We calculate the net spin moment per atom outside the frozen 4f shells and band gap on the k-point mesh of 6 crystals of space group C2/m with PBE+U, running VASP, and collect the results in this table. A gap below 0.1 eV counts as zero.

```json
[
  {"crystal": "Er2Mn3Sb3O14", "net moment per atom, without frozen 4f (μB)": 0.18, "gap on the k-point mesh (eV)": 1.2},
  {"crystal": "Ho2Mn3Sb3O14", "net moment per atom, without frozen 4f (μB)": 0.64, "gap on the k-point mesh (eV)": 1.0},
  {"crystal": "Dy2Mn3Sb3O14", "net moment per atom, without frozen 4f (μB)": 0.64, "gap on the k-point mesh (eV)": 1.0},
  {"crystal": "Li2Pr2Cr3O10", "net moment per atom, without frozen 4f (μB)": 0.35, "gap on the k-point mesh (eV)": 0.7},
  {"crystal": "GdHoPt2Ge4", "net moment per atom, without frozen 4f (μB)": 0.00, "gap on the k-point mesh (eV)": 0.0},
  {"crystal": "Pr2Eu2Mg7Ge6", "net moment per atom, without frozen 4f (μB)": 0.83, "gap on the k-point mesh (eV)": 0.0}
]
```

In these data, the net spin moment per atom outside the frozen 4f shells does not follow the band gap on the k-point mesh in any clear way. The 3 crystals that contain antimony have a mean band gap on the k-point mesh of 1.1 eV. The others average 0.2 eV.